### Computed volume per atom and density of selected crystals that contain tellurium

The table lists the volume per atom and density of 9 crystals that contain tellurium, calculated with PBEsol in VASP. Mean atomic mass is taken from the formula, not from the calculations.

```
crystal     structure  volume per atom (Å³)  mean atomic mass (u)  density (g/cm³)
HgTe      zinc blende                 34.63                   164              7.9
LaTlTe2        P2_1/m                 34.55                   150              7.2
TiTe        rock salt                 21.56                    88              6.8
GeSbTe3           R3m                 28.89                   115              6.6
GeSb4Te4        P-3m1                 29.79                   119              6.6
SnTe              R3m                 31.21                   123              6.6
TiTe2          P4/mmm                 29.09                   101              5.8
PbTeI6             P1                 40.51                   137              5.6
NaScTe2          P4mm                 26.42                    81              5.1
```

In most cases, the mean atomic mass is higher where the volume per atom is larger. Compare TiTe2 and GeSbTe3: volume per atom 29.09 Å³ against 28.89 Å³, mean atomic mass 101 u against 115 u. Despite the larger volume per atom, TiTe2 has the lower mean atomic mass. PbTeI6 has the largest volume per atom in the table (40.51 Å³), and TiTe has the smallest volume per atom (21.56 Å³).